### Results for crystals that contain boron: density and mean nearest-neighbour distance

We calculated density and mean nearest-neighbour distance for 11 crystals that contain boron. The runs used PBEsol in VASP. Results are in the table. Mean atomic mass comes from the chemical formula, not from the calculations.

```
crystal         structure  density (g/cm³)  mean nearest-neighbour distance (Å)  mean atomic mass (u)
ScIn2BN4             C2/m             6.55                                2.048                  42.7
Al3Ga2B3N8             Pm             4.28                                1.702                  22.8
ScBN2                C2/m             3.85                                1.649                  20.9
NbBS4            I4_1/amd             3.77                                2.009                  38.7
Sc3Al3GaBN8            Pm             3.72                                1.845                  25.5
In3BP4                R3m             4.54                                2.329                  59.9
Ga3InBBi5             R3m             7.50                                2.650                 138.0
RuB2             P6_3/mmc             7.75                                1.957                  40.9
AlInB2Sb4           P-4m2             5.54                                2.440                  81.3
AlGa4BAs6              Cm             5.03                                2.324                  63.9
Ni2B         antifluorite             7.68                                2.081                  42.7
```

In most cases, a larger mean nearest-neighbour distance goes with a higher mean atomic mass. An exception: NbBS4 has a larger mean nearest-neighbour distance than RuB2 (2.009 Å, 1.957 Å), but a lower mean atomic mass (38.7 u, 40.9 u). The mean nearest-neighbour distance of Ga3InBBi5 is the largest in the set (2.650 Å). The mean nearest-neighbour distance of ScBN2 is the smallest (1.649 Å).